Crystals that contain sulfur: band gap and bulk modulus

Each row of the table is one of 7 crystals that contain sulfur. The columns give the band gap and bulk modulus. All entries were obtained with PBE in VASP.

```
crystal           band gap (eV)  bulk modulus (GPa)
HfSnS4 (Imma)               0.3               38.39
Pb4TeSeS2 (P2/m)            0.3               46.99
Hg4SeS3 (P3m1)              0.0               47.48
Ga2TeS (R-3m)               0.0               54.01
MgZn2TeS2 (Imm2)            1.1               54.03
Te5S3 (Pm-3m)               0.0               59.81
Zn5TeS4 (I-4m2)             0.9               64.31
```

The highest bulk modulus in the table belongs to Zn5TeS4, with 64.31 GPa. The lowest belongs to HfSnS4, with 38.39 GPa. The band gap and the bulk modulus show no clear relation in this table.